For 9 crystals that contain barium, the minimum direct gap and formation energy were calculated with PBE in SIESTA and are given in the table. The mean atomic mass is fixed by the formula of each crystal.

| crystal | structure | mean atomic mass (u) | minimum direct gap (eV) | formation energy (eV/atom) |
|---|---|---|---|---|
| Ba2TaBiO6 | C2/m | 76.1 | 2.633 | −2.61 |
| BaMgSeO | Pm | 64.2 | 1.954 | −2.10 |
| Ba2YTaO6 | Fm-3m | 64.1 | 3.326 | −3.32 |
| Ba3ZrTi2O9 | Cmm2 | 49.5 | 2.344 | −3.38 |
| BaHgS2 | R-3m | 100.5 | 2.738 | −1.22 |
| BaClF | P4/nmm | 63.9 | 5.926 | −3.51 |
| Ba2TiSnO6 | Amm2 | 53.7 | 2.180 | −2.70 |
| Ba3ZrHfSnO9 | Amm2 | 63.0 | 3.590 | −3.05 |
| Ba2In2O5 | Pmm2 | 64.9 | 1.139 | −2.08 |

As a tendency, the formation energy increases with the mean atomic mass. Ba2YTaO6 has a higher mean atomic mass than Ba2TiSnO6, 64.1 u against 53.7 u. Its formation energy is nevertheless lower, −3.32 eV/atom against −2.70 eV/atom. The mean atomic mass is almost equal for BaMgSeO and Ba2YTaO6, at 64.2 u and 64.1 u. Their formation energies differ clearly, at −2.10 eV/atom and −3.32 eV/atom.